The following table contains change in volume per atom and distance to the site's neighbours for 15 point defects in crystals that contain tantalum. The values were calculated with UPET 0.3.1 at the PET-OMat-S level.

```
crystal     crystal structure                      defect  change in volume (%)  mean distance to neighbours (Å)
Ta2Si                  I4/mcm                      25% Hf                 3.221                           3.0615
TaAlO4                   P2/c  Mo-doped, cell of 24 atoms                −0.256                           2.0060
Ta                        bcc  Pd-doped, cell of 32 atoms                −0.513                           2.8616
TaNbSi2C4                P3m1  Bi-doped, cell of 32 atoms                 4.128                           2.3153
TiTa2Co9               P4/mmm                    5.56% Ni                 0.150                           2.5406
TaWMo                    I4mm  Ti-doped, cell of 27 atoms                −0.443                           2.9670
TiTa3C4                 Pm-3m  Zr-doped, cell of 32 atoms                 1.284                           2.2884
TaNbN                    P3m1  Mo-doped, cell of 27 atoms                −0.475                           2.1659
TaNb3AsP3                  C2                    8.33% Se                 0.607                           2.6492
LiTaO3                    R3c  Ga-doped, cell of 40 atoms                 0.533                           2.0636
TaNb2N3                 P-6m2  Sb-doped, cell of 24 atoms                 2.339                           2.4144
TaMoN2                  P-3m1                     12.5% C                 1.224                           2.1834
TaAs                   I4_1md  Pb-doped, cell of 36 atoms                 1.581                           2.7687
Ta2Nb2AsP3                 Cm                    16.7% Hf                 0.831                           2.6051
TaSiAs                 P4/nmm  Mn-doped, cell of 24 atoms                −1.477                           2.6460
```

The largest distance to the site's neighbours in the table is found for Ta2Si with 25% Hf (3.0615 Å), the smallest for Mo-doped TaAlO4 (2.0060 Å). No systematic connection is found between the distance to the site's neighbours and the change in volume per atom of the crystals listed.

For the 3 crystals that contain nitrogen, the distance to the site's neighbours averages 2.2546 Å, whereas the remaining crystals average 2.5644 Å. The distance to the site's neighbours of Bi-doped TaNbSi2C4 (2.3153 Å) is nearly the same as that of Zr-doped TiTa3C4 (2.2884 Å), but the change in volume per atom differs clearly: 4.128 % against 1.284 %.